The table lists the calculated density, elastic constant C12, shear modulus and elastic constant C11 of 10 crystals of the ReO3 type. All values were obtained with r2SCAN in VASP.

\begin{tabular}{lrrrr}
\hline
crystal & density (g/cm³) & C12 (GPa) & shear modulus (GPa) & C11 (GPa) \\
\hline
WO3 & 7.0 & 52 & 136.56 & 663.0 \\
ReO3 & 7.3 & 64 & 131.79 & 650.5 \\
OsO3 & 7.5 & 70 & 124.13 & 605.6 \\
MoO3 & 4.4 & 51 & 122.37 & 587.2 \\
ScF3 & 2.6 & 13 & 43.44 & 254.5 \\
WS3 & 4.6 & 39 & 45.07 & 229.5 \\
YF3 & 2.9 & 12 & 30.07 & 208.7 \\
BiF3 & 4.8 & 16 & 24.86 & 195.8 \\
WSe3 & 5.9 & 36 & 33.26 & 178.0 \\
YBr3 & 3.2 & 7 & 15.34 & 82.8 \\
\hline
\end{tabular}

Where the density is higher, the elastic constant C12 is mostly higher too. An exception to this trend is BiF3: its density is higher than that of MoO3 (4.8 g/cm³ vs 4.4 g/cm³), yet its elastic constant C12 is lower (16 GPa vs 51 GPa). The density ranges from 2.6 g/cm³ for ScF3 to 7.5 g/cm³ for OsO3. The mean density amounts to 6.5 g/cm³ for the 4 crystals that contain oxygen and to 4.0 g/cm³ for all other crystals in the table. Along the series WO3 7.0 g/cm³, WS3 4.6 g/cm³, WSe3 5.9 g/cm³, in which one element is replaced by the one below it in the same group, the density does not change monotonically.